**Table of density, formation energy and mean nearest-neighbour distance for crystals that contain hafnium**

For 8 crystals that contain hafnium, the density, formation energy and mean nearest-neighbour distance were calculated with PBE, using VASP 6.6.1. The results are given in the table below.

\begin{tabular}{lrrr}
\hline
crystal & density (g/cm³) & formation energy (eV/atom) & mean nearest-neighbour distance (Å) \\
\hline
HfVCo2Si2 (Pmc2\_1) & 8.416 & -0.7089 & 2.38 \\
Zr2Hf2Ni7Ge6 (Fmmm) & 9.209 & -0.6058 & 2.54 \\
Zr2HfWSi4 (Pm) & 8.207 & -0.6221 & 2.56 \\
Zr2HfGeO8 (Cm) & 5.713 & -2.9700 & 2.00 \\
Hf4CN (P2/c) & 12.691 & -0.9576 & 2.24 \\
HfSnS4 (P-42\_1m) & 5.018 & -0.7971 & 2.52 \\
YHf2Nb (Pmm2) & 9.666 & 0.2108 & 3.07 \\
ZrHfSi2O8 (Cmm2) & 6.061 & -2.8933 & 1.85 \\
\hline
\end{tabular}

The table shows a tendency for the formation energy to be higher in crystals whose mean nearest-neighbour distance is larger. The tendency does not hold for every pair. For Zr2HfWSi4, the mean nearest-neighbour distance is larger than for Zr2Hf2Ni7Ge6 (2.56 Å and 2.54 Å), but the formation energy is lower (-0.6221 eV/atom and -0.6058 eV/atom). Among these crystals, the formation energy of YHf2Nb is the highest, at 0.2108 eV/atom. That of Zr2HfGeO8 is the lowest, at -2.9700 eV/atom. Among the crystals listed, 4 contain zirconium. Their mean formation energy is -1.7728 eV/atom, compared with -0.5632 eV/atom for the rest.

Volumes calculated with PBE are as a rule slightly larger than measured ones, so the densities come out slightly too low. Calculations of this sort leave open whether all these crystals can be made. Some of them have so far existed only on paper.